Calculated density and formation energy for crystals that contain hafnium

What follows is a table of density and formation energy for 7 crystals that contain hafnium, computed with PBEsol in GPAW. I should add that the mean atomic mass was not calculated in the runs. You get it from the formula alone.

| crystal | mean atomic mass (u) | density (g/cm³) | formation energy (eV/atom) |
|---|---|---|---|
| HfTaSiC (R3m) | 99.9 | 11.4 | −0.59 |
| ScHf3N4 (Pm-3m) | 79.6 | 11.7 | −1.99 |
| ZrHf2SiO8 (Amm2) | 50.4 | 7.8 | −3.13 |
| ZrHf2TaO8 (Pmm2) | 63.1 | 9.7 | −3.23 |
| HfW2N3 (P-3m1) | 98.0 | 15.6 | −0.61 |
| HfWN (Cm) | 125.4 | 15.7 | −0.90 |
| Hf5SiN8 (I-4) | 73.8 | 9.7 | −1.42 |

The density is highest for HfWN (15.7 g/cm³) and lowest for ZrHf2SiO8 (7.8 g/cm³). There is a tendency for a higher density to go with a higher mean atomic mass. It is a tendency, not a strict rule.

An example that does not fit is ScHf3N4, whose density of 11.7 g/cm³ is higher than the 11.4 g/cm³ of HfTaSiC, while its mean atomic mass, at 79.6 u, is lower than the 99.9 u of HfTaSiC. To get the density, divide the mean atomic mass by the volume per atom. Taking mass in u and volume in Å³, the quotient times 1.6605 gives g/cm³. The 3 crystals that contain silicon have a mean density of 9.6 g/cm³, the others one of 13.2 g/cm³.